## Calculated distance to the site's neighbours, substitution energy and change in volume per atom for point defects in crystals that contain titanium

Using SevenNet with SevenNet-l3i5, the distance to the site's neighbours, substitution energy and change in volume per atom were calculated for 15 point defects in crystals that contain titanium, and the results are collected in the table below.

```
crystal     crystal structure                                                            defect  mean distance to neighbours (Å)  substitution energy (eV)  change in volume (%)
HfTi2NbN4                P3m1                                        Bi-doped, cell of 32 atoms                            2.409                       7.5                 4.328
Zr3TiO8                 I-42m                                        Bi-doped, cell of 24 atoms                            2.227                       7.3                 2.950
ScTiN2                   Pmmn                                        In-doped, cell of 32 atoms                            2.248                       5.0                 1.816
TiAlNi2               Heusler                                        Pb-doped, cell of 32 atoms                            2.713                       2.0                 2.105
TiSn3SeS7                  Cm                                        Bi-doped, cell of 24 atoms                            2.755                       0.8                 2.096
Ti3Au                   Pm-3n                                        Ta-doped, cell of 32 atoms                            2.982                       0.5                 0.517
BaSrZrTiO6              F-43m                                        Ta-doped, cell of 40 atoms                            2.001                       0.4                 1.346
TiAl6Mo                P4/mmm                                        Ge-doped, cell of 32 atoms                            2.795                       0.3                 0.127
Ba2TiNbO6              P4/mmm                                         Y-doped, cell of 30 atoms                            2.834                       0.3                -0.568
TiCr2             cubic Laves                                        Hf-doped, cell of 24 atoms                            2.921                       0.1                 1.503
TiCo2             cubic Laves                                        Ni-doped, cell of 24 atoms                            2.352                       0.0                -0.189
Ti2CdPb                  Pmmm                                        In-doped, cell of 32 atoms                            3.033                      -0.3                 0.340
SrTiO3       cubic perovskite                                         F-doped, cell of 40 atoms                            2.093                      -0.7                 0.553
ZrTiPb2O6                P4mm                                         F-doped, cell of 40 atoms                            2.087                      -0.9                 0.288
TiN                    I4/mmm  O-doped, −1% biaxial strain in the (001) plane, cell of 32 atoms                            2.188                      -1.3                 0.240
```

The highest substitution energy is found for Bi-doped HfTi2NbN4 and the lowest for O-doped TiN, with values of 7.5 eV and -1.3 eV. When the crystals are compared, those with a higher substitution energy usually also show a larger change in volume per atom, though there may be exceptions. An exception is Ge-doped TiAl6Mo: its substitution energy is higher than that of F-doped SrTiO3 (0.3 eV against -0.7 eV), yet its change in volume per atom is smaller (0.127 % against 0.553 %). The mean substitution energy is 3.7 eV for the 3 crystals that contain nitrogen and 0.8 eV for the others. The energies of the defects are for the neutral case, where atoms are exchanged with the pure elements.